## Point defects in crystals that contain gallium and their substitution energy and density of states near the Fermi level

Listed here are 14 point defects in crystals that contain gallium with their substitution energy and density of states near the Fermi level. The values come from calculations with PBE, run in Quantum ESPRESSO.

\begin{tabular}{lrrrr}
\hline
crystal & crystal structure & defect & substitution energy (eV) & DOS within 0.4 eV of the Fermi level (states/eV per atom) \\
\hline
GaIn2SbAs2 & P3m1 & Hg-doped, cell of 24 atoms & 0.8 & 0.15 \\
Ti2Ga & P6\_3/mmc & Zn-doped, cell of 36 atoms & 0.9 & 1.12 \\
Sr2GaIn2Pb & P3m1 & Al-doped, cell of 24 atoms & 0.3 & 0.46 \\
TiZnGa2 & P4/mmm & Mg-doped, cell of 32 atoms & 0.3 & 0.35 \\
GaInP2 & R-3m & Ge-doped, cell of 28 atoms & -0.1 & 0.31 \\
BaGa2H2 & P-3m1 & F-doped, cell of 30 atoms & -3.9 & 0.08 \\
La3GaBr3 & Pm-3m & S-doped, cell of 28 atoms & -0.8 & 0.32 \\
GaPt6Sn & P4/mmm & As-doped, cell of 32 atoms & 1.3 & 0.44 \\
GaIn3Br3 & Pm-3m & Al-doped, cell of 28 atoms & 0.4 & 0.31 \\
Ga4PN3 & P3m1 & Sn-doped, cell of 32 atoms & 2.3 & 0.13 \\
AlGaPN & Pmm2 & Si-doped, cell of 32 atoms & 2.3 & 0.15 \\
BaGaCuP2 & I-4m2 & Ge-doped, cell of 25 atoms & 1.1 & 0.19 \\
GaPt6Bi & P4/mmm & Ge-doped, cell of 32 atoms & 0.7 & 0.53 \\
Al3Ga3PN5 & P3m1 & Si-doped, cell of 36 atoms & 0.5 & 0.12 \\
\hline
\end{tabular}

Zn-doped Ti2Ga shows the highest density of states near the Fermi level in the table (1.12 states/eV per atom), while F-doped BaGa2H2 shows the lowest (0.08 states/eV per atom). The substitution energy gives little guide to the density of states near the Fermi level here. For these energies, the defects are taken as neutral and atoms are exchanged with the pure elements.